Below are density and maximum zone-centre phonon frequency without LO shift of 9 crystals that contain nickel. All values were calculated with LDA in the unnamed plane-wave code.

\begin{tabular}{lrrr}
\hline
crystal & structure & density (g/cm³) & max. phonon at Γ, no LO shift (cm⁻¹) \\
\hline
InNiCuPd & Pmmm & 10.61 & 241.56 \\
ThNi2 & P6/mmm & 11.30 & 249.82 \\
NiCu2 & fluorite & 8.20 & 283.12 \\
CoNiPd2Ge4 & Pm & 9.20 & 288.65 \\
AlNi2Mo & Heusler & 8.22 & 313.61 \\
Al2CoNi & P4/mmm & 6.39 & 397.29 \\
Al2NiCu & Cmmm & 5.32 & 408.07 \\
CoNi2RuSi8 & P2/m & 5.35 & 420.64 \\
TiCoNiSi6 & I4mm & 4.54 & 429.64 \\
\hline
\end{tabular}

The highest maximum zone-centre phonon frequency without LO shift belongs to TiCoNiSi6 (429.64 cm⁻¹), the lowest to InNiCuPd (241.56 cm⁻¹). Crystals with a higher density mostly have a lower maximum zone-centre phonon frequency without LO shift. An exception: ThNi2 has a higher density than InNiCuPd (11.30 g/cm³ against 10.61 g/cm³), while its maximum zone-centre phonon frequency without LO shift is higher (249.82 cm⁻¹ against 241.56 cm⁻¹). The 4 crystals that contain cobalt have a mean maximum zone-centre phonon frequency without LO shift of 384.06 cm⁻¹, the others one of 299.24 cm⁻¹. Measured volumes are usually slightly larger than those from LDA, and measured densities correspondingly slightly lower.